# Computed bulk modulus, Young's modulus and mean nearest-neighbour distance of selected crystals that contain fluorine

Calculations were carried out with UPET at the PET-MAD-S 1.6 level for 6 crystals that contain fluorine. The bulk modulus, Young's modulus and mean nearest-neighbour distance obtained are listed below.

```
crystal    structure  bulk modulus (GPa)  Young's modulus (GPa)  mean nearest-neighbour distance (Å)
Co2NF          P-4m2              149.05                  145.2                                1.848
Y4N3F3            C2              102.64                   92.4                                2.258
MgPt3N3F3         Pm              100.04                   95.0                                1.905
Mg4H7F          Amm2               57.64                   79.0                                1.934
Ba2BrClF2     P2_1/m               41.60                   49.7                                2.868
H4NF          P6_3mc               32.05                   14.8                                1.144
```

The Young's modulus and the mean nearest-neighbour distance appear to be unrelated within this set. The mean nearest-neighbour distance ranges from 1.144 Å for H4NF to 2.868 Å for Ba2BrClF2.